Crystals of two elements: elastic constant C12, Young's modulus, basal-plane Drude plasma energy and basal-plane product of resistivity and mean free path

We calculated the elastic constant C12, Young's modulus, basal-plane Drude plasma energy and basal-plane product of resistivity and mean free path of 7 crystals of two elements with PBE, using VASP 6.6.1. The results are listed below.

| crystal | C12 (GPa) | Young's modulus (GPa) | basal-plane Drude plasma energy (eV) | basal-plane product of resistivity and mean free path (×10⁻¹⁶ Ω m²) |
|---|---|---|---|---|
| CuPd (CsCl type) | 143.60 | 123.7 | 5.7 | 9.702 |
| MoP (WC type) | 119.39 | 337.7 | 5.1 | 12.777 |
| ZnPt (P4/mmm) | 96.90 | 171.6 | 6.6 | 12.902 |
| ScRu (CsCl type) | 92.59 | 145.5 | 7.3 | 6.333 |
| PtPb (NiAs type) | 74.86 | 79.0 | 6.9 | 9.186 |
| AuHg (NiAs type) | 59.05 | 29.5 | 6.5 | 14.434 |
| In3Au (P4/mmm) | 35.87 | 15.9 | 8.3 | 8.893 |

MoP has the highest Young's modulus in the table, 337.7 GPa, and In3Au has the lowest Young's modulus, 15.9 GPa. Compared pair by pair, the crystal whose Young's modulus is higher usually has the higher elastic constant C12 too. ZnPt and CuPd go against this tendency. ZnPt has the higher Young's modulus (171.6 GPa against 123.7 GPa), yet its elastic constant C12 is lower: 96.90 GPa against 143.60 GPa.